Change in volume per atom and distance to the site's neighbours of tin-doped crystals

This memo reports change in volume per atom and distance to the site's neighbours for 6 tin-doped crystals. All values come from HSE12s calculations in the unnamed code.

| crystal | crystal structure | defect | change in volume (%) | mean distance to neighbours (Å) |
|---|---|---|---|---|
| TiS | WC type | Sn-doped, cell of 36 atoms | 2.519 | 2.62 |
| WSi2 | P6_222 | Sn-doped, cell of 27 atoms | 2.614 | 2.70 |
| V3Ge | Pm-3n | Sn-doped, cell of 32 atoms | 1.582 | 2.73 |
| Ti2GaC | P6_3/mmc | Sn-doped, cell of 32 atoms | 0.921 | 2.96 |
| Ti2InN | P6_3/mmc | Sn-doped, cell of 32 atoms | -0.134 | 2.99 |
| Y5Si3 | P6_3/mcm | Sn-doped, cell of 32 atoms | 1.315 | 3.27 |

Crystals with a larger distance to the site's neighbours mostly have a smaller change in volume per atom. Sn-doped WSi2 and Sn-doped TiS go the other way. Sn-doped WSi2 has the larger distance to the site's neighbours, 2.70 Å against 2.62 Å, and still its change in volume per atom is larger, 2.614 % against 2.519 %. At 2.614 %, the change in volume per atom of Sn-doped WSi2 is the largest in the set. Sn-doped Ti2InN has the smallest, -0.134 %.